# Values of outward shift of the neighbours and maximum gap near the Fermi level in point defects in crystals that contain boron

For 11 point defects in crystals that contain boron, the outward shift of the neighbours and maximum gap near the Fermi level given below were calculated with PBEsol using VASP.

```
crystal       crystal structure                                                                defect  mean outward shift of neighbours (Å)  max. gap near the Fermi level (eV)
AlInB4N6                     Cm                             B vacancy (site 2 of 4), cell of 35 atoms                                  0.27                                 1.0
Al3GaB2N6                    Cm                      Ga-on-B antisite (site 1 of 2), cell of 36 atoms                                  0.26                                 3.8
B6As                       R-3m                      As-on-B antisite (next to 6 B), cell of 56 atoms                                  0.16                                 1.2
BPO4                        I-4                                     P-on-B antisite, cell of 30 atoms                                  0.13                                 3.8
K3Ta2NbB2O12               Amm2                             O vacancy (site 4 of 7), cell of 39 atoms                                  0.06                                 2.5
BN                       Cmc2_1  N vacancy, +1% biaxial strain in the (11-20) plane, cell of 31 atoms                                  0.04                                 3.4
Al2GaB3N6                    Cm                    N vacancy (next to 2 Al and 2 B), cell of 35 atoms                                  0.02                                 1.5
InBO3                      R-3c                                           B vacancy, cell of 39 atoms                                 −0.05                                 1.7
AlBN2                        Pm                                          Al vacancy, cell of 31 atoms                                 −0.11                                 1.1
BP                  zinc blende                                     B-on-P antisite, cell of 54 atoms                                 −0.13                                 0.9
GaBN2                      P3m1                                    B-on-Ga antisite, cell of 36 atoms                                 −0.22                                 3.3
```

Among the crystals listed, the B vacancy in AlInB4N6 has the largest outward shift of the neighbours, at 0.27 Å, and the B-on-Ga antisite in GaBN2 the smallest outward shift of the neighbours, at −0.22 Å. The table shows no clear relation between the outward shift of the neighbours and the maximum gap near the Fermi level.